# Crystals of two elements: band gap, volume per atom and density

Calculations with PBEsol in the unnamed plane-wave code give the band gap, volume per atom and density of the 6 crystals of two elements shown in the table. Note on the columns: the mean atomic mass is obtained from the formula, not from the calculations.

```
crystal  structure  band gap (eV)  volume per atom (Å³)  mean atomic mass (u)  density (g/cm³)
NiO2         P-3m1           1.04                 10.31                    30             4.87
Cu3N     ReO3 type           0.02                 13.33                    51             6.37
Al5Ru3        Pmmm           0.00                 13.57                    55             6.70
CaO      NiAs type           3.77                 13.65                    28             3.41
ZrS           Immm           0.00                 17.23                    62             5.94
CdSe     rock salt           0.00                 22.28                    96             7.13
```

The mean atomic mass and the band gap tend to run in opposite directions: where the mean atomic mass is higher, the band gap is usually smaller.